Calculations with rev-vdW-DF2 in CP2K gave the density of states near the Fermi level, work function and mean nearest-neighbour distance of 8 films that contain arsenic, which are listed in the table.

| crystal | crystal structure | film | DOS within 0.2 eV of the Fermi level (states/eV per atom) | work function (eV) | mean nearest-neighbour distance (Å) |
|---|---|---|---|---|---|
| NiSi2AsP2(010) | – | 11 Å, As at the surface | 0.420 | 5.2 | 2.2856 |
| Sc5In5As4N6(11-20) | – | 8 Å, As at the surface | 0.370 | 4.5 | 2.2858 |
| Cu4SbAs(001) | – | 12 Å, As at the surface | 0.444 | 4.7 | 2.5922 |
| BaPdAs(11-20) | P-6m2 | 8.6 Å | 0.827 | 3.4 | 2.7687 |
| MoSiAs(001) | – | 8 Å, As at the surface | 0.832 | 5.1 | 2.6353 |
| BaRh2As2(101) | I4/mmm | 7.7 Å | 0.326 | 3.7 | 2.6048 |
| Hf2Ge2SbAs(100) | – | 8 Å, As at the surface | 0.554 | 4.4 | 2.7517 |
| BaRu2As2(101) | I4/mmm | 11.8 Å | 0.702 | 4.3 | 2.6296 |

At the two ends of the range of density of states near the Fermi level stood MoSiAs(001) with 0.832 states/eV per atom and BaRh2As2(101) with 0.326 states/eV per atom. In most pairs of crystals, the one with the larger mean nearest-neighbour distance also had the higher density of states near the Fermi level. An example that did not follow was BaRh2As2(101) against NiSi2AsP2(010). The mean nearest-neighbour distance was 2.6048 Å for BaRh2As2(101) and 2.2856 Å for NiSi2AsP2(010), yet the density of states near the Fermi level of BaRh2As2(101) (0.326 states/eV per atom) was lower than that of NiSi2AsP2(010) (0.420 states/eV per atom). A close match in mean nearest-neighbour distance (2.7687 Å for BaPdAs(11-20), 2.7517 Å for Hf2Ge2SbAs(100)) did not carry over to the density of states near the Fermi level, which was 0.827 states/eV per atom and 0.554 states/eV per atom respectively.